## Results for crystals of space group R3m that contain iodine: formation energy, lattice parameter c and volume per atom

The following table covers 7 crystals of space group R3m that contain iodine. It shows their calculated formation energy, lattice parameter c and volume per atom, obtained with PET-OMat-S+D3(BJ) in UPET 0.3.1. Unlike the other columns, the mean atomic mass was not computed. It is simply read off from the formula.

| crystal | formation energy (eV/atom) | c (Å) | volume per atom (Å³) | mean atomic mass (u) |
|---|---|---|---|---|
| Cd2AsI | −0.270 | 22.5261 | 33.043 | 106.66 |
| InAgAsI | −0.232 | 22.8788 | 31.317 | 106.13 |
| Cd2PI | −0.265 | 22.5514 | 31.198 | 95.67 |
| LuTlPI | −1.053 | 25.5083 | 30.219 | 134.31 |
| Mg2AsI | −0.647 | 21.7227 | 30.545 | 62.61 |
| NiICl | −0.604 | 17.6739 | 23.188 | 73.68 |
| Mg2PI | −0.680 | 21.7674 | 28.936 | 51.62 |

Compare the columns for lattice parameter c and mean atomic mass. Where the lattice parameter c is larger, the mean atomic mass is mostly higher too. The tendency does not hold everywhere. Take Mg2PI and NiICl. The lattice parameter c of Mg2PI is 21.7674 Å and that of NiICl is 17.6739 Å, so Mg2PI has the larger lattice parameter c. Even so, the mean atomic mass of Mg2PI is lower than that of NiICl, 51.62 u compared with 73.68 u. Of all the crystals here, LuTlPI has the largest lattice parameter c, with 25.5083 Å. The smallest lattice parameter c is found for NiICl, with 17.6739 Å.